## Electron affinity, band gap and ionisation energy in a set of films with (110) faces

The following table gives calculated values for the electron affinity, band gap and ionisation energy of 7 films with (110) faces. All values come from revPBE+D3(BJ) calculations performed in CP2K. The crystal structures used in these calculations had previously been relaxed with PBE.

| crystal | crystal structure | film | electron affinity (eV) | band gap (eV) | ionisation energy (eV) |
|---|---|---|---|---|---|
| Sr3Ca6BiAs2P3(110) | – | 9 Å, As at the surface | 3.104 | 0.234 | 3.3 |
| Sr3Ca6BiSb2P3(110) | – | 9 Å, Sb at the surface | 3.114 | 0.388 | 3.5 |
| SrCa2BiP(110) | – | 9 Å, Bi at the surface | 3.278 | 0.266 | 3.5 |
| Na2Te(110) | antifluorite | 15.5 Å | 2.413 | 2.157 | 4.6 |
| InAs(110) | zinc blende | 6.5 Å | 4.273 | 0.586 | 4.9 |
| KNaGeF6(110) | F-43m | 5.9 Å | 2.675 | 5.514 | 8.2 |
| SnSiO4(110) | C222_1 | 15.8 Å | 5.813 | 2.577 | 8.4 |

Of all the entries, KNaGeF6(110) shows the largest band gap (5.514 eV) and Sr3Ca6BiAs2P3(110) the smallest (0.234 eV). A larger band gap is usually accompanied by a higher ionisation energy in this table. An exception is Na2Te(110) compared with InAs(110). Its band gap is larger: 2.157 eV versus 0.586 eV. Its ionisation energy is lower: 4.6 eV versus 4.9 eV. For the 3 crystals that contain calcium, the band gap averages 0.296 eV. The other crystals have a mean value of 2.708 eV.